Calculated maximum zone-centre phonon frequency without LO shift and formation energy of crystals of three elements

The table lists the maximum zone-centre phonon frequency without LO shift and formation energy of 11 crystals of three elements, calculated with MACE-MPA-0+D3(BJ) in MACE.

```
crystal   structure  max. phonon at Γ, no LO shift (cm⁻¹)  formation energy (eV/atom)
SiPbI6           C2                                 270.9                      −0.658
Al2SeS        P-3m1                                 423.0                      −0.771
YGa2N3         P3m1                                 697.0                      −0.792
Mg2N2O7        C2/m                                1089.5                      −1.087
KNO2           Imm2                                1301.4                      −1.176
Zn2SO4         P2/c                                1056.6                      −1.310
LaAlSe3        R-3c                                 282.8                      −1.375
La4Te3N2       Pnnm                                 435.0                      −1.624
GeSnO4      P-42_1m                                 772.1                      −1.875
SnSiO4           Pc                                 978.1                      −2.247
La5ScO9        P3m1                                 590.0                      −3.627
```

The formation energy ranges from −3.627 eV/atom for La5ScO9 to −0.658 eV/atom for SiPbI6. Here formation energy and maximum zone-centre phonon frequency without LO shift vary without a clear connection.